For 8 crystals of space group Cm that contain nitrogen, the table gives the volume per atom, formation energy and density as calculated with PET-OMAD-S in UPET.

```
crystal,volume per atom (Å³),formation energy (eV/atom),density (g/cm³)
Ta5NbN3,13.1,-1.0834,14.63
TaNb2N3,10.7,-1.3568,10.61
AlIn5N6,14.6,-0.2254,6.50
Ga3In3Sb5N,27.6,-0.0125,5.90
Ga3AlN4,11.2,-0.8298,5.44
Sc2GaN3,12.5,-1.3926,4.47
Al2Ga2PN3,13.0,-0.6831,4.26
Al6GaBN8,10.0,-1.2499,3.69
```

The crystals with a higher formation energy mostly also have a larger volume per atom. Al6GaBN8 runs against this tendency: its formation energy is higher than that of Sc2GaN3 (−1.2499 eV/atom vs. −1.3926 eV/atom), but its volume per atom is smaller (10.0 Å³ vs. 12.5 Å³).